The minimum direct gaps of 8 crystals that contain nitrogen were calculated with PBEsol in FLEUR MaX-R8.1 and are listed below. The crystal structures were relaxed beforehand with PBE. Mean atomic mass: taken from the formula, not from the calculations.

```
crystal    structure  mean atomic mass (u)  minimum direct gap (eV)
GaAl3N4        P-43m                  25.8                     3.26
GaAl3N4         P3m1                  25.8                     3.13
ScAl6InN8       R-3m                  27.1                     2.12
Sc6GaN7         R-3m                  31.3                     1.10
Sc6InN7         R-3m                  34.5                     1.12
Ge2N2O        Cmc2_1                  37.9                     2.66
YScGaN3         C2/c                  40.9                     0.95
Ca3In2N4        C2/c                  45.1                     0.79
```

In most cases, the crystal with the higher mean atomic mass has the smaller minimum direct gap. An exception: the mean atomic mass of Ge2N2O is higher than that of Sc6GaN7 (37.9 u against 31.3 u), but its minimum direct gap is larger (2.66 eV against 1.10 eV). For the 3 crystals that contain aluminium, the minimum direct gap averages 2.84 eV. For the remaining crystals it averages 1.32 eV.